Status of the density and mean nearest-neighbour distance calculations for crystals of space group Pmm2

In this round I calculated density and mean nearest-neighbour distance for 9 crystals of space group Pmm2 using UPET with PET-OMAD-S, and I list the values here. The mean atomic mass in the table is not a calculated result. It follows directly from the formula of each crystal.

| crystal | density (g/cm³) | mean atomic mass (u) | mean nearest-neighbour distance (Å) |
|---|---|---|---|
| Ag7Pd | 10.941 | 107.7 | 2.8171 |
| Ag3AuBi3Sb | 10.852 | 158.7 | 2.9363 |
| Cu7Pd | 9.677 | 68.9 | 2.5065 |
| ZrSnPb2O6 | 8.510 | 72.0 | 2.1271 |
| Ti2NbWSi4 | 6.822 | 60.6 | 2.5936 |
| KLaTi2O6 | 5.112 | 37.0 | 2.0499 |
| AlInSbAs | 4.940 | 84.6 | 2.5814 |
| YGaSbP | 4.478 | 77.8 | 2.5362 |
| Si5Ge3 | 3.556 | 44.8 | 2.3732 |

Of the crystals in the table, Ag3AuBi3Sb has the largest mean nearest-neighbour distance (2.9363 Å) and KLaTi2O6 the smallest mean nearest-neighbour distance (2.0499 Å). I see a general tendency for a larger mean nearest-neighbour distance to go with a higher mean atomic mass. The trend fails for Ti2NbWSi4 and ZrSnPb2O6. Ti2NbWSi4 leads in mean nearest-neighbour distance, 2.5936 Å to 2.1271 Å, and yet its mean atomic mass of 60.6 u is lower than the 72.0 u of ZrSnPb2O6.